Maximum atomic spin moments for a set of crystals of four elements

Listed below are the maximum atomic spin moments of 14 crystals of four elements, as calculated in the unnamed plane-wave code with HSE06. The calculations were performed on crystal structures that had first been relaxed with PBEsol. It should be kept in mind that the mean atomic mass follows from the formula and is therefore not an outcome of the calculations.

```json
[
  {"crystal": "MnCdTeSe (Cm)", "max. spin moment of an atom (μB)": 4.3, "mean atomic mass (u)": 93},
  {"crystal": "PrBi2ClO4 (P4/mmm)", "max. spin moment of an atom (μB)": 1.8, "mean atomic mass (u)": 82},
  {"crystal": "CrW2MoN4 (Cm)", "max. spin moment of an atom (μB)": 2.5, "mean atomic mass (u)": 71},
  {"crystal": "ZrHf2VN4 (Cmmm)", "max. spin moment of an atom (μB)": 1.8, "mean atomic mass (u)": 69},
  {"crystal": "VPb2SbO6 (P4/mmm)", "max. spin moment of an atom (μB)": 1.5, "mean atomic mass (u)": 68},
  {"crystal": "Hf2TiTaO8 (Pm)", "max. spin moment of an atom (μB)": 0.7, "mean atomic mass (u)": 59},
  {"crystal": "MnCu2SnS4 (I-4)", "max. spin moment of an atom (μB)": 4.3, "mean atomic mass (u)": 54},
  {"crystal": "Ba2TiRuO6 (P4/mmm)", "max. spin moment of an atom (μB)": 0.6, "mean atomic mass (u)": 52},
  {"crystal": "GaFe2BiO6 (R3)", "max. spin moment of an atom (μB)": 3.9, "mean atomic mass (u)": 49},
  {"crystal": "Ba2CrNiO6 (P4/mmm)", "max. spin moment of an atom (μB)": 0.8, "mean atomic mass (u)": 48},
  {"crystal": "Ba2VCoO6 (Pmm2)", "max. spin moment of an atom (μB)": 2.6, "mean atomic mass (u)": 48},
  {"crystal": "KLaCrO3 (Imm2)", "max. spin moment of an atom (μB)": 2.8, "mean atomic mass (u)": 46},
  {"crystal": "SrCaRu2O6 (P4/nbm)", "max. spin moment of an atom (μB)": 1.1, "mean atomic mass (u)": 43},
  {"crystal": "SrMnSO6 (P312)", "max. spin moment of an atom (μB)": 2.7, "mean atomic mass (u)": 30}
]
```

Separating the 3 crystals that contain manganese from the remainder gives mean values of the maximum atomic spin moment of 3.8 μB and 1.8 μB, respectively. Within this table, the mean atomic mass and the maximum atomic spin moment show no clear relation to each other.